We calculate the density, density of states near the Fermi level and mean nearest-neighbour distance of 20 crystals that contain niobium with LDA, using SIESTA, and collect the results in the table below. The column for the mean atomic mass follows from each formula and needs no calculation.

```
crystal	structure	density (g/cm³)	mean atomic mass (u)	DOS within 0.2 eV of the Fermi level (states/eV per atom)	mean nearest-neighbour distance (Å)
Nb3W5	Im-3m	15.53	149.74	0.43	2.750
NbAgRu2	Heusler	11.22	100.73	1.18	2.686
HfNbSi	P3m1	9.18	99.83	0.59	2.544
Ta2NbGe6	C222	10.53	98.95	0.38	2.644
NbAsI	P3m1	7.10	98.24	0.83	2.665
Ta3NbSi4	Pmm2	10.14	93.51	0.36	2.626
Ta2NbW2C5	C2/m	13.92	88.25	0.39	2.168
Ta3NbC4	Pmm2	12.76	85.47	0.79	2.238
HfTa2NbC4	Cm	12.80	85.17	0.29	2.214
Ta2NbN3	Cm	13.14	82.80	0.06	2.196
NbCo2Rh	P4/mmm	10.65	78.42	0.88	2.577
TaNbC2	Pmm2	11.11	74.47	0.78	2.237
NbWS4	Cm	6.46	67.50	0.46	2.404
NbWN2Cl2	Cm	7.16	62.61	0.30	2.165
ZrNb3Si4	Pmm2	6.35	60.29	0.49	2.594
NbMo3N4	P2/m	9.19	54.60	0.47	2.156
NbVC	P2/m	7.18	51.95	0.41	2.050
Nb2VN3	P-6m2	7.85	46.46	0.15	2.139
NbVS4	Cmmm	4.20	45.35	0.63	2.319
Ti2NbMoC4	Cmm2	6.57	41.58	0.78	2.163
```

The table shows a tendency for the mean atomic mass to increase with the mean nearest-neighbour distance. A comparison of ZrNb3Si4 and Ta2NbW2C5 runs against this tendency. ZrNb3Si4 has the larger mean nearest-neighbour distance of the two (2.594 Å against 2.168 Å), while its mean atomic mass (60.29 u) is lower than that of Ta2NbW2C5 (88.25 u). The mean nearest-neighbour distance is largest for Nb3W5, at 2.750 Å, and smallest for NbVC, at 2.050 Å.